Results for crystals that contain nitrogen: density of states near the Fermi level, volume per atom and density

For 12 crystals that contain nitrogen, the table gives the density of states near the Fermi level, volume per atom and density as we calculate them with r2SCAN, using VASP. The column of mean atomic masses needs no calculation, since the formula fixes it.

```
crystal     structure  DOS within 0.2 eV of the Fermi level (states/eV per atom)  mean atomic mass (u)  volume per atom (Å³)  density (g/cm³)
In3AsPN          P3m1                                                       0.09                    77                  22.9              5.6
AlIn3PN3         P3m1                                                       0.08                    56                  16.4              5.6
Hf3BN2           Immm                                                       0.20                    96                  12.3             13.0
Hf2CN          P4/mmm                                                       0.20                    96                  11.9             13.3
ZrTaCN           R-3m                                                       0.28                    75                  11.7             10.6
Hf4CrN5          I4/m                                                       0.33                    84                  11.2             12.4
HfTaNbN3         Amm2                                                       0.42                    82                  11.1             12.3
Hf2TiNbN4         R3m                                                       0.37                    69                  10.9             10.5
TiTa2Nb2N5      P-6m2                                                       0.30                    67                  10.6             10.4
Nb3AlCN3         Pmm2                                                       0.32                    45                  10.4              7.2
TiTaVN3          Imm2                                                       0.54                    54                   9.7              9.2
HfV4N5           I4/m                                                       0.49                    45                   9.4              8.0
```

The density of states near the Fermi level tends to fall as the volume per atom rises: where the volume per atom is larger, the density of states near the Fermi level is mostly lower. HfTaNbN3 and Nb3AlCN3 go against this tendency: HfTaNbN3 has the larger volume per atom (11.1 Å³ against 10.4 Å³), yet its density of states near the Fermi level is higher, 0.42 states/eV per atom against 0.32 states/eV per atom.